# Summary of formation energy, density of states near the Fermi level and mean nearest-neighbour distance for crystals of space group Amm2

For 10 crystals of space group Amm2, the formation energy, density of states near the Fermi level and mean nearest-neighbour distance were calculated with r2SCAN in GPAW. The results are given in the following table.

```
crystal      formation energy (eV/atom)  DOS within 0.2 eV of the Fermi level (states/eV per atom)  mean nearest-neighbour distance (Å)
Ti3CoPd2Ge3                       -0.65                                                       0.75                                2.476
Pd2Pt3RuSi3                       -0.62                                                       0.42                                2.428
Nb2Ru3MoSi3                       -0.59                                                       0.66                                2.501
Ta2Ru3MoSi3                       -0.57                                                       0.60                                2.496
Ta3CoPd2Ge3                       -0.32                                                       0.67                                2.484
PtRu2W                            -0.07                                                       0.71                                2.630
LiNi3Cu3Ge                        -0.05                                                       0.46                                2.483
Zn9Cd                              0.05                                                       0.22                                2.710
In3Cu2Sn                           0.08                                                       0.36                                2.820
Pb7C                               0.47                                                       0.38                                2.701
```

- In general, crystals with a larger mean nearest-neighbour distance also have a higher formation energy, although the relation is not strict.
- One exception is Nb2Ru3MoSi3, compared with LiNi3Cu3Ge. Although the mean nearest-neighbour distance of Nb2Ru3MoSi3 is larger (2.501 Å against 2.483 Å), its formation energy (-0.59 eV/atom) is lower than that of LiNi3Cu3Ge (-0.05 eV/atom).
- Ta2Ru3MoSi3 and LiNi3Cu3Ge have almost equal mean nearest-neighbour distances, 2.496 Å and 2.483 Å. Their formation energies, however, are clearly different: -0.57 eV/atom and -0.05 eV/atom.